**Electronic permittivity and transverse speed of sound of crystals of space group P-3m1**

Each of the 11 crystals of space group P-3m1 in this table has its electronic permittivity and transverse speed of sound given, calculated with PBE in VASP 6.6.1.

```
crystal       electronic relative permittivity  transverse speed of sound (km/s)
Sr2CaO3                                   3.82                             3.652
LuScAl2O6                                 3.98                             4.167
LaScAl2O6                                 4.18                             3.847
Lu2O3                                     4.30                             2.046
La2O3                                     4.75                             2.376
BaSr2TiSn2O9                              4.87                             3.854
ScAlCu2O4                                 5.71                             3.416
ScGaCu2O4                                 5.90                             3.072
Y2InN3                                    9.09                             3.635
Sc2InN3                                   9.55                             4.494
CaMg2Sb2                                 10.67                             2.603
```

No clear link between the electronic permittivity and the transverse speed of sound shows up in these rows. The transverse speed of sound ranges from 2.046 km/s for Lu2O3 up to 4.494 km/s for Sc2InN3.